The numbers below are calculated, not measured: lattice parameter a and formation energy for 6 crystals of space group P222, obtained with PET-MAD-S 1.6 in UPET 0.3.1.

```json
[
  {"crystal": "Mg5Cd3Te8", "a (Å)": 6.4864, "formation energy (eV/atom)": -0.90},
  {"crystal": "In4Sb2AsP", "a (Å)": 6.2413, "formation energy (eV/atom)": -0.27},
  {"crystal": "CuAgHgI4", "a (Å)": 6.1913, "formation energy (eV/atom)": -0.44},
  {"crystal": "CdHgSeS", "a (Å)": 6.0425, "formation energy (eV/atom)": -0.51},
  {"crystal": "Mg5Cd3Se8", "a (Å)": 6.0047, "formation energy (eV/atom)": -1.21},
  {"crystal": "Mg5Cd3S8", "a (Å)": 5.7378, "formation energy (eV/atom)": -1.36}
]
```

Looking down the columns, crystals with a larger lattice parameter a usually also show a higher formation energy. Compare Mg5Cd3Te8 with CuAgHgI4. Although Mg5Cd3Te8 has the larger lattice parameter a, 6.4864 Å against 6.1913 Å, its formation energy of -0.90 eV/atom is lower than that of CuAgHgI4, -0.44 eV/atom. In this set, In4Sb2AsP has the highest formation energy, -0.27 eV/atom, and Mg5Cd3S8 the lowest, -1.36 eV/atom.